## Fermi velocity and density of states near the Fermi level for crystals that contain tantalum

For 6 crystals that contain tantalum, the Fermi velocity and density of states near the Fermi level below were calculated with rSCAN using Quantum ESPRESSO. Geometries come from a prior relaxation with r2SCAN. The mean atomic mass is not calculated but follows from the formula.

```
crystal,structure,mean Fermi velocity (×10⁵ m/s),DOS within 0.2 eV of the Fermi level (states/eV per atom),mean atomic mass (u)
Ta3W,Fm-3m,6.29,1.028,181.67
TaAl,P4/mmm,5.91,0.395,103.97
TaPtIrW,Pmm2,4.34,0.650,188.02
TaP,WC type,4.28,0.152,105.96
TaAlNiRu,P4mm,3.53,0.808,91.92
TaCo2Ru,P4/mmm,3.41,0.948,99.97
```

Of these crystals, Ta3W has the highest Fermi velocity, at 6.29 ×10⁵ m/s, and TaCo2Ru the lowest Fermi velocity, at 3.41 ×10⁵ m/s. As a rule, the Fermi velocity is higher where the mean atomic mass is higher. Against this, TaPtIrW has a higher mean atomic mass than Ta3W (188.02 u against 181.67 u) but a lower Fermi velocity (4.34 ×10⁵ m/s against 6.29 ×10⁵ m/s). The mean atomic mass of TaAl (103.97 u) nearly matches that of TaP (105.96 u), while the Fermi velocity differs clearly, 5.91 ×10⁵ m/s against 4.28 ×10⁵ m/s.